Below are the net spin moment per atom, work function and surface energy of 9 films that contain nickel. All values come from calculations with PBEsol in VASP 6.6.1.

```
crystal         crystal structure    film  net moment per atom (μB)  work function (eV)  surface energy (J/m²)
Fe3CoNiPt(110)               P4mm   7.5 Å                     1.853               4.898                  2.533
FeCo2Ni3(100)                C2/m   4.0 Å                     1.408               5.016                  2.280
Fe2Ni3Ru(110)              P4/mmm   7.1 Å                     1.288               4.808                  2.743
CoNi(11-20)               WC type   7.4 Å                     1.215               4.546                  2.899
CoNiPt(110)                  I4mm   9.3 Å                     0.954               5.198                  2.491
CoNiCu(010)                  Imm2   8.8 Å                     0.776               4.929                  2.414
CoNiRu(11-20)                P3m1   5.1 Å                     0.709               4.571                  2.823
FeNiB2(010)                  Amm2   8.6 Å                     0.268               4.788                  3.302
NiCu(110)               CsCl type  11.8 Å                     0.127               5.038                  2.032
```

- On the whole, the work function and the surface energy move in opposite directions: where the work function is larger, the surface energy is mostly lower.
- Not every pair follows the tendency. CoNiPt(110) has the larger work function (5.198 eV, compared with 5.016 eV for FeCo2Ni3(100)), yet its surface energy is higher (2.491 J/m², compared with 2.280 J/m²).
- The work function of Fe2Ni3Ru(110) (4.808 eV) is close to that of FeNiB2(010) (4.788 eV). Their surface energy, however, differs clearly, at 2.743 J/m² against 3.302 J/m².